## Band gaps for crystals that contain calcium

Using VASP with HSE06, we calculated the band gaps of 13 crystals that contain calcium, and the results are collected in the table. Only the formula is needed for the mean atomic mass, so it is not a result of the calculations.

| crystal | structure | band gap (eV) | mean atomic mass (u) |
|---|---|---|---|
| Ca4H3F5 | P-43m | 6.35 | 22 |
| CaSi2O5 | C2/c | 6.93 | 22 |
| Ca2MgO3 | P-3m1 | 5.73 | 25 |
| Ca2PN3 | Cmce | 3.90 | 26 |
| Ca2Ti2S3O3 | Fmm2 | 1.62 | 32 |
| Ca2SnO4 | I4/mmm | 4.60 | 38 |
| CaCdF4 | P4/mmm | 6.26 | 38 |
| CaSe | CsCl type | 1.57 | 60 |
| CaPb2O5 | C2/c | 1.65 | 67 |
| Ca8Bi3PO2 | Amm2 | 1.66 | 72 |
| Ca2HfSe4 | I4/mmm | 0.53 | 82 |
| Ca4Bi2O | I4/mmm | 1.50 | 85 |
| Ba2Ca2BiAsS | I4mm | 1.03 | 96 |

Values of band gap range from 0.53 eV for Ca2HfSe4 up to 6.93 eV for CaSi2O5. In general, a higher mean atomic mass goes with a smaller band gap in this table. CaCdF4 and Ca2PN3 run against this tendency: CaCdF4 has the higher mean atomic mass of the two (38 u against 26 u), yet its band gap is larger (6.26 eV against 3.90 eV).